Calculations with SevenNet-l3i5+D3(BJ) in SevenNet provide the minimum optical phonon frequency, maximum zone-centre phonon frequency without LO shift and mean nearest-neighbour distance of the 8 crystals of four elements compiled below.

```
crystal,structure,min. optical phonon at Γ (cm⁻¹),"max. phonon at Γ, no LO shift (cm⁻¹)",mean nearest-neighbour distance (Å)
SiGePb2O8,Pm,77,807,1.9320
TlCu2BSe4,I-4,44,512,2.2471
TaNbV2O10,Amm2,-38,955,1.7990
ZrTiPb2O6,Pmm2,-48,701,2.0488
TiSnPb2O6,Pmm2,-59,703,2.0673
ScAlInN3,Imm2,-69,604,2.1139
BaZrSn2O7,Imma,-162,801,2.1222
Li2MgTa2O7,I4/mmm,-239,815,2.0231
```

The smallest mean nearest-neighbour distance in the table is that of TaNbV2O10 (1.7990 Å), and the largest mean nearest-neighbour distance is that of TlCu2BSe4 (2.2471 Å). A larger mean nearest-neighbour distance generally goes with a lower maximum zone-centre phonon frequency without LO shift in this set. Comparing BaZrSn2O7 with ZrTiPb2O6 gives a counterexample. The mean nearest-neighbour distance of BaZrSn2O7 (2.1222 Å) exceeds that of ZrTiPb2O6 (2.0488 Å), while the maximum zone-centre phonon frequency without LO shift of BaZrSn2O7 (801 cm⁻¹) is higher than that of ZrTiPb2O6 (701 cm⁻¹). ScAlInN3 (2.1139 Å) and BaZrSn2O7 (2.1222 Å) are nearly matched in mean nearest-neighbour distance. Their maximum zone-centre phonon frequency without LO shift, by contrast, is 604 cm⁻¹ and 801 cm⁻¹, respectively.

Negative entries among the tabulated phonon frequencies correspond to imaginary frequencies. They mark structures that are not stable in the form considered.